For 16 crystals that contain antimony, we report the bulk modulus and elastic constant C33 as obtained from calculations with MACE-MPA-0, run in MACE.

```
crystal,structure,bulk modulus (GPa),C33 (GPa)
In3SbAs2,I-4m2,47.0,60.34
In5SbAs4,I-4m2,48.9,62.73
GaAlSb2,P-4m2,51.5,72.67
AlIn2SbAs2,I-4m2,53.3,72.86
AlIn2Sb2P,P3m1,48.5,84.25
GaInSb2,P3m1,44.4,86.07
SrLi3AuSb2,R3m,42.7,88.99
Al2Ga3InSb6,P3m1,48.2,93.48
Ca3Cu3SbAsP,P-6,61.2,108.00
AlGa2SbAs2N2,P3m1,60.9,108.35
GaInSbN,P3m1,55.4,113.61
Ga2BSbAs2,I-4m2,64.3,114.39
Al4Sb2AsP,R3m,65.8,120.90
AlGa3SbN3,P3m1,71.8,123.18
Mn3Co3Sb2As,P-62m,110.9,165.27
Ni6PbSb,P4/mmm,152.7,226.32
```

- Among the crystals listed, the highest bulk modulus belongs to Ni6PbSb (152.7 GPa) and the lowest bulk modulus to SrLi3AuSb2 (42.7 GPa).
- The bulk moduli and elastic constants C33 in the table broadly rise together, so that a crystal with a higher bulk modulus usually also has a higher elastic constant C33.
- Set against SrLi3AuSb2, In5SbAs4 breaks the pattern: with 48.9 GPa its bulk modulus is higher than the 42.7 GPa of SrLi3AuSb2, but with 62.73 GPa its elastic constant C33 is lower than the 88.99 GPa of SrLi3AuSb2.
- The crystals AlIn2SbAs2 and Al2Ga3InSb6 likewise depart from the tendency. Although AlIn2SbAs2 has the higher bulk modulus of the two, 53.3 GPa against 48.2 GPa for Al2Ga3InSb6, it shows the lower elastic constant C33, 72.86 GPa against 93.48 GPa.

These results do not establish that all of the crystals can be made. Some of them exist only on paper.